Crystals of two elements compared by longitudinal speed of sound and elastic constant C11

This memo covers 15 crystals of two elements. Their longitudinal speed of sound and elastic constant C11 come from PET-OMat-S calculations run in UPET and are given in the table that follows.

```
crystal              longitudinal speed of sound (km/s)  C11 (GPa)
LiBi (P4/mmm)                                       2.5       70.1
YIn3 (Cu3Au type)                                   3.2       67.8
TaNb (CsCl type)                                    4.0      225.3
NiAg (P-3m1)                                        4.2      187.1
CaGa2 (cubic Laves)                                 4.4       89.7
LaAl2 (cubic Laves)                                 5.2      139.2
SrAl2 (cubic Laves)                                 5.7       98.7
WMo3 (P4/mmm)                                       5.8      415.8
Co3B (P-3m1)                                        5.9      241.4
MnAl2 (fluorite)                                    6.4      126.0
RuS2 (Pa-3)                                         7.2      390.2
ScN (zinc blende)                                   7.8      176.1
Nb4C5 (I4/m)                                        8.2      443.4
VN (rock salt)                                      8.8      573.0
SiC3 (P-4m2)                                       13.4      606.1
```

The table shows a positive tendency between elastic constant C11 and longitudinal speed of sound. A higher elastic constant C11 mostly comes with a higher longitudinal speed of sound. A counterexample: TaNb (elastic constant C11 225.3 GPa, longitudinal speed of sound 4.0 km/s) and SrAl2 (elastic constant C11 98.7 GPa, longitudinal speed of sound 5.7 km/s). The elastic constant C11 of TaNb is higher, yet its longitudinal speed of sound is lower. WMo3 and ScN are a further exception. The elastic constant C11 is higher for WMo3 (415.8 GPa) than for ScN (176.1 GPa), but the longitudinal speed of sound does not follow, since 5.8 km/s for WMo3 is lower than 7.8 km/s for ScN. The longitudinal speed of sound spans a range from 2.5 km/s for LiBi up to 13.4 km/s for SiC3.